In the table, calculated values of the formation energy and isotopically pure lattice thermal conductivity at 300 K are given for 10 crystals that contain magnesium. The calculations were performed with UPET at the PET-OMAD-S+D3(BJ) level.

| crystal | formation energy (eV/atom) | lattice thermal conductivity at 300 K, single isotopes (W/(m K)) |
|---|---|---|
| Mg2Cd2TeS3 (R3m) | -0.9384 | 3.1 |
| MgGeP2 (I-42d) | -0.2640 | 12.5 |
| MgZn5Te6 (Pmm2) | -0.3796 | 10.2 |
| MgZn5Se6 (Pmm2) | -0.6911 | 11.0 |
| MgCu2SnSe4 (I-42m) | -0.4296 | 3.0 |
| MgSe (rock salt) | -1.3006 | 14.8 |
| MgGeN2 (I-42d) | -0.7718 | 68.2 |
| MgGeAs2 (I-42d) | -0.1864 | 5.7 |
| MgZn5S6 (Pmm2) | -0.9712 | 19.8 |
| MgZnHgS3 (P3m1) | -0.8423 | 1.7 |

The extremes of the isotopically pure lattice thermal conductivity at 300 K are given by MgGeN2 with 68.2 W/(m K) at the upper end and by MgZnHgS3 with 1.7 W/(m K) at the lower end. No systematic dependence of the isotopically pure lattice thermal conductivity at 300 K on the formation energy can be discerned from these data. A mean isotopically pure lattice thermal conductivity at 300 K of 28.8 W/(m K) is obtained for the 3 crystals that contain germanium, compared with 9.1 W/(m K) for the rest.